Crystals of space group R3: calculated formation energy, density and volume per atom

For 15 crystals of space group R3, the formation energy, density and volume per atom were calculated with PBE using GPAW, and the results are collected in the following table. The mean atomic mass given in the table is not a calculated result but follows directly from the chemical formula.

```json
[
  {"crystal": "Sc3InO6", "formation energy (eV/atom)": -3.01, "mean atomic mass (u)": 34.57, "density (g/cm³)": 4.707, "volume per atom (Å³)": 12.2},
  {"crystal": "MgTi2CdO6", "formation energy (eV/atom)": -2.56, "mean atomic mass (u)": 32.84, "density (g/cm³)": 4.865, "volume per atom (Å³)": 11.2},
  {"crystal": "V3CrO6", "formation energy (eV/atom)": -2.11, "mean atomic mass (u)": 30.08, "density (g/cm³)": 4.989, "volume per atom (Å³)": 10.0},
  {"crystal": "Y3TiO6", "formation energy (eV/atom)": -3.31, "mean atomic mass (u)": 41.06, "density (g/cm³)": 5.036, "volume per atom (Å³)": 13.5},
  {"crystal": "AlIn6Sb7", "formation energy (eV/atom)": -0.14, "mean atomic mass (u)": 112.02, "density (g/cm³)": 5.295, "volume per atom (Å³)": 35.1},
  {"crystal": "LaYScAlO6", "formation energy (eV/atom)": -3.36, "mean atomic mass (u)": 39.57, "density (g/cm³)": 5.455, "volume per atom (Å³)": 12.0},
  {"crystal": "TiZn2GeO6", "formation energy (eV/atom)": -1.92, "mean atomic mass (u)": 34.73, "density (g/cm³)": 5.633, "volume per atom (Å³)": 10.2},
  {"crystal": "Co8Si3Ge5", "formation energy (eV/atom)": -0.33, "mean atomic mass (u)": 57.43, "density (g/cm³)": 8.018, "volume per atom (Å³)": 11.9},
  {"crystal": "MnBiO3", "formation energy (eV/atom)": -1.36, "mean atomic mass (u)": 62.38, "density (g/cm³)": 8.186, "volume per atom (Å³)": 12.7},
  {"crystal": "LaTaPb2O6", "formation energy (eV/atom)": -2.27, "mean atomic mass (u)": 83.03, "density (g/cm³)": 8.534, "volume per atom (Å³)": 16.2},
  {"crystal": "CoNi3Sn4", "formation energy (eV/atom)": -0.01, "mean atomic mass (u)": 88.73, "density (g/cm³)": 9.033, "volume per atom (Å³)": 16.3},
  {"crystal": "Ru4SiGe3", "formation energy (eV/atom)": -0.34, "mean atomic mass (u)": 81.28, "density (g/cm³)": 9.450, "volume per atom (Å³)": 14.3},
  {"crystal": "Ru4SiSn3", "formation energy (eV/atom)": -0.11, "mean atomic mass (u)": 98.56, "density (g/cm³)": 9.895, "volume per atom (Å³)": 16.5},
  {"crystal": "Ta3V3GaGe", "formation energy (eV/atom)": -0.16, "mean atomic mass (u)": 104.75, "density (g/cm³)": 11.111, "volume per atom (Å³)": 15.7},
  {"crystal": "Ru4SiPb3", "formation energy (eV/atom)": 0.32, "mean atomic mass (u)": 131.75, "density (g/cm³)": 12.178, "volume per atom (Å³)": 18.0}
]
```

The volume per atom and the mean atomic mass broadly rise together. Where the volume per atom is larger, the mean atomic mass is usually higher too. Comparing Sc3InO6 with Co8Si3Ge5 shows a departure from the tendency: Sc3InO6 has the larger volume per atom (12.2 Å³ versus 11.9 Å³) but the lower mean atomic mass (34.57 u versus 57.43 u). For Ru4SiGe3 14.3 Å³, Ru4SiSn3 16.5 Å³, Ru4SiPb3 18.0 Å³, each step down the group of the varying element raises the volume per atom. For the 8 crystals that contain oxygen, the volume per atom averages 12.2 Å³. The remaining entries average 18.3 Å³. The two ends of the range in volume per atom are marked by AlIn6Sb7, with 35.1 Å³, and by V3CrO6, with 10.0 Å³.

Volumes calculated with PBE tend to be slightly larger than measured, so that the densities come out slightly too low. Calculations of this kind do not show whether all of these crystals can actually be made, and some of them exist only on paper.